In the table that follows, 9 tin-doped crystals that contain oxygen are listed together with their maximum gap near the Fermi level and maximum atomic spin moment. These values were not measured but calculated, with PBEsol in GPAW 26.7.0.

| crystal | crystal structure | defect | max. gap near the Fermi level (eV) | max. spin moment of an atom (μB) |
|---|---|---|---|---|
| LaFeSb2O6 | R3 | Sn-doped, cell of 30 atoms | 0.3 | 3.858 |
| FePO4 | P2_1/c | Sn-doped, cell of 24 atoms | 1.0 | 3.844 |
| Ni2SiO4 | spinel | Sn-doped, cell of 28 atoms | 0.4 | 1.580 |
| Al2SiO5 | Pnma | Sn-doped, cell of 32 atoms | 2.1 | 0.223 |
| Sc2AlInO6 | R3 | Sn-doped, cell of 40 atoms | 2.6 | 0.220 |
| CsAlO2 | Fd-3m | Sn-doped, cell of 32 atoms | 2.8 | 0.161 |
| Na3VO4 | I-42m | Sn-doped, +2.4% biaxial strain in the (001) plane, cell of 32 atoms | 3.4 | 0.105 |
| BPO4 | I-4 | Sn-doped, cell of 30 atoms | 4.5 | 0.099 |
| SrAs2O6 | P-31m | Sn-doped, cell of 27 atoms | 3.3 | 0.049 |

The largest maximum gap near the Fermi level in the table was that of Sn-doped BPO4, 4.5 eV, and the smallest was that of Sn-doped LaFeSb2O6, 0.3 eV. In most cases, a crystal with a larger maximum gap near the Fermi level than another had a smaller maximum atomic spin moment. One exception was Sn-doped FePO4: its maximum gap near the Fermi level was larger than that of Sn-doped Ni2SiO4 (1.0 eV against 0.4 eV), yet its maximum atomic spin moment, 3.844 μB, was larger than the 1.580 μB of Sn-doped Ni2SiO4.